The 17 crystals of two elements in the following table are characterised by their bulk modulus, Poisson's ratio, minimum direct gap and transverse speed of sound, each value being the result of a calculation with r2SCAN in GPAW.

| crystal | bulk modulus (GPa) | Poisson's ratio | minimum direct gap (eV) | transverse speed of sound (km/s) |
|---|---|---|---|---|
| Au2Se (Pn-3m) | 63.6 | 0.482 | 2.011 | 0.5 |
| CuI (zinc blende) | 43.4 | 0.347 | 1.617 | 1.6 |
| CdTe (zinc blende) | 41.0 | 0.341 | 1.180 | 1.6 |
| KF (rock salt) | 35.8 | 0.285 | 6.935 | 2.6 |
| CsAu (CsCl type) | 14.0 | 0.258 | 1.840 | 1.1 |
| CsBr (CsCl type) | 15.5 | 0.247 | 5.184 | 1.5 |
| AlN (wurtzite) | 212.0 | 0.242 | 4.927 | 6.4 |
| GeSe2 (I-42d) | 20.9 | 0.237 | 2.231 | 1.7 |
| PdP2 (Pa-3) | 153.8 | 0.233 | 0.840 | 4.1 |
| HgSe (P3_221) | 18.0 | 0.232 | 1.185 | 1.2 |
| HgSe (P3_121) | 15.7 | 0.223 | 1.316 | 1.1 |
| RuAs2 (Pnnm) | 161.8 | 0.206 | 0.931 | 3.8 |
| GaP (Pa-3) | 84.5 | 0.203 | 0.538 | 3.8 |
| BeSe (rock salt) | 90.3 | 0.193 | 3.578 | 3.8 |
| Li2Se (antifluorite) | 34.8 | 0.184 | 4.035 | 3.1 |
| BP (wurtzite) | 170.1 | 0.119 | 2.900 | 7.7 |
| LiH (rock salt) | 35.4 | 0.069 | 3.636 | 7.3 |

A tendency can be seen between the two properties, in that a higher bulk modulus usually comes with a higher transverse speed of sound. Compare Au2Se and GeSe2. Although the bulk modulus of Au2Se is higher (63.6 GPa against 20.9 GPa), its transverse speed of sound (0.5 km/s) is lower than the 1.7 km/s of GeSe2. KF, with a bulk modulus of 35.8 GPa, and LiH, with 35.4 GPa, are hardly to be told apart by this measure, but their transverse speeds of sound, 2.6 km/s and 7.3 km/s, are clearly different. The transverse speeds of sound range from 0.5 km/s for Au2Se up to 7.7 km/s for BP. Among the 3 crystals that contain phosphorus, the transverse speed of sound is 5.2 km/s on average, while the remaining crystals give a mean of 2.7 km/s.